**Table of maximum shift of a host atom and outward shift of the neighbours for point defects in crystals that contain bismuth**

For each of 11 point defects in crystals that contain bismuth, the table gives the maximum shift of a host atom and outward shift of the neighbours as calculated with SevenNet-0 in SevenNet.

| crystal | crystal structure | defect | max. shift of a host atom (Å) | mean outward shift of neighbours (Å) |
|---|---|---|---|---|
| Ca6SiBiN2 | Fm-3m | Bi-on-Si antisite, cell of 40 atoms | 0.052 | 0.05 |
| InBi2SbTe4S2 | – | Bi-on-Te antisite (site 4 of 4), sheet, cell of 20 atoms | 0.121 | -0.03 |
| Ba2BiSbCl2O4 | Amm2 | O vacancy, cell of 29 atoms | 0.165 | 0.08 |
| BiVO4 | I4_1/amd | Bi vacancy, cell of 35 atoms | 0.182 | 0.12 |
| Al4Bi2O9 | Pbam | O vacancy (site 1 of 4), cell of 29 atoms | 0.262 | 0.12 |
| CuBiSeO | P4/nmm | Bi-on-Cu antisite, cell of 32 atoms | 0.310 | 0.24 |
| LaFeBi2O6 | R3 | Fe-on-Bi antisite (site 1 of 2), cell of 30 atoms | 0.449 | -0.27 |
| Ba2TaBiO6 | I4/m | Ba vacancy, cell of 29 atoms | 0.564 | 0.12 |
| Cs3BiSbBr9 | P3m1 | Br vacancy (next to 1 Sb), cell of 27 atoms | 0.708 | 0.10 |
| Rh2Bi | antifluorite | Bi vacancy, cell of 23 atoms | 1.060 | -0.51 |
| BiSbTe2Se | – | Sb vacancy (next to 2 Se and 4 Te), sheet, cell of 19 atoms | 1.186 | -0.06 |

At the top of the outward shift of the neighbours range is the Bi-on-Cu antisite in CuBiSeO with 0.24 Å, and at the bottom is the Bi vacancy in Rh2Bi with -0.51 Å. There is no clear trend linking the maximum shift of a host atom to the outward shift of the neighbours in these results.